Listed below are 15 crystals that contain yttrium with their formation energy, volume per atom and density. All values were calculated with LDA in the unnamed plane-wave code. Whether all of these crystals can actually be made is not shown by such calculations, and some exist only on paper.

| crystal | structure | formation energy (eV/atom) | volume per atom (Å³) | density (g/cm³) |
|---|---|---|---|---|
| YB6 | Pm-3m | -0.41 | 9.427 | 3.9 |
| LuYAl2O6 | I-42m | -3.65 | 9.589 | 7.2 |
| YScAl2O6 | R3 | -3.55 | 10.232 | 4.6 |
| YSc2Al2N5 | Imm2 | -1.74 | 10.579 | 4.8 |
| YTiO3 | R3c | -3.56 | 11.356 | 5.4 |
| YSc3O6 | R3 | -3.88 | 11.758 | 4.5 |
| YTaC2 | R-3m | -0.58 | 12.588 | 9.7 |
| Y3GaInN5 | R3m | -1.24 | 12.621 | 6.9 |
| Y2ScInN4 | R-3m | -1.56 | 12.736 | 6.4 |
| YScO3 | R-3c | -3.62 | 13.392 | 4.5 |
| LaYO3 | P-3m1 | -3.78 | 14.219 | 6.4 |
| YInCdO4 | R3m | -2.24 | 14.525 | 6.2 |
| LaY4N5 | R-3m | -1.92 | 14.692 | 6.4 |
| La3YO6 | Cm | -3.75 | 14.873 | 6.7 |
| YNbSiGeS8 | I-4m2 | -0.94 | 20.970 | 3.6 |

The density is highest for YTaC2 (9.7 g/cm³) and lowest for YNbSiGeS8 (3.6 g/cm³). In this table, the density does not follow the volume per atom in any clear way. Density is calculated here as mean atomic mass over volume per atom. When u and Å³ are used, a factor of 1.6605 gives the value in g/cm³.